# Comparison of crystals of space group R3m that contain phosphorus by calculated Young's modulus, bulk modulus and mean nearest-neighbour distance

For 12 crystals of space group R3m that contain phosphorus, the Young's modulus, bulk modulus and mean nearest-neighbour distance were calculated with PET-MAD-S 1.6 using UPET, and the results are given in the table. Unlike the other quantities, the mean atomic mass was not calculated but derived from the formula.

```
crystal     Young's modulus (GPa)  mean atomic mass (u)  bulk modulus (GPa)  mean nearest-neighbour distance (Å)
K3Li3AsP                     16.6                 30.50                18.8                               2.7890
Ga3In2Sb4P                   64.4                 95.68                47.4                               2.6116
In5Sb2As2P                   60.8                 99.84                51.0                               2.6629
GaTlAsP                      73.7                 95.00                58.2                               2.4990
BSbAsP                       69.5                 59.62                59.6                               2.1360
Al4SbAsP2                    96.2                 45.82                67.8                               2.4289
Al2In3P5                     91.3                 55.33                69.9                               2.4383
HfZnP2                       49.5                 76.45                70.1                               2.4264
Al3In4P7                     93.1                 54.07                70.7                               2.4395
Al2Ga2InP5                  109.8                 46.31                76.0                               2.3790
AlInB2P4                    136.9                 35.91                97.5                               2.1185
B5SbAsP3                    299.7                 34.37               149.2                               2.0028
```

An inverse relation between bulk modulus and mean nearest-neighbour distance is seen: the crystals with a higher bulk modulus mostly show a smaller mean nearest-neighbour distance. Counter to the trend, Al3In4P7 shows a mean nearest-neighbour distance of 2.4395 Å, which is larger than the 2.1360 Å found for BSbAsP, even though Al3In4P7 has the higher bulk modulus (70.7 GPa against 59.6 GPa).